For 15 crystals of space group P3m1 that contain sulfur, formation energy and band gap were calculated with PBEsol using Quantum ESPRESSO. The results are tabulated below. Mean atomic masses are taken from the formulas, not from the calculations. Measured band gaps are usually larger than those from PBEsol.

\begin{tabular}{lrrr}
\hline
crystal & formation energy (eV/atom) & band gap (eV) & mean atomic mass (u) \\
\hline
LiGaS2 & -0.92 & 0.55 & 35.20 \\
Mg3CdS4 & -1.22 & 2.07 & 39.20 \\
CdSiCS & 0.05 & 0.55 & 46.14 \\
MgBeHgS3 & -0.79 & 0.98 & 55.01 \\
In2CS & 0.25 & 0.00 & 68.43 \\
InAgS2 & -0.35 & 0.00 & 71.70 \\
MgCd3Se2S2 & -0.76 & 0.92 & 72.95 \\
CdSnSeS & -0.47 & 0.00 & 85.54 \\
Cd5HgSe2S4 & -0.53 & 0.27 & 87.40 \\
Zn3HgTe2S2 & -0.39 & 0.00 & 89.51 \\
CdHg3S4 & -0.29 & 0.00 & 105.30 \\
Cd3HgTe2S2 & -0.37 & 0.00 & 107.14 \\
Cd2Hg6Se3S5 & -0.28 & 0.00 & 114.10 \\
AuBiS2 & 0.03 & 0.00 & 117.52 \\
Hg6Te3Se2S & -0.12 & 0.00 & 148.03 \\
\hline
\end{tabular}

The formation energy ranges from −1.22 eV/atom for Mg3CdS4 to 0.25 eV/atom for In2CS. Where the band gap is larger, the formation energy is mostly lower. The trend does not hold for CdSiCS and CdSnSeS. With 0.55 eV against 0.00 eV, the band gap of CdSiCS is larger, while its formation energy, 0.05 eV/atom against −0.47 eV/atom, is higher. The mean formation energy is −0.92 eV/atom for the 3 crystals that contain magnesium and −0.28 eV/atom for the remainder.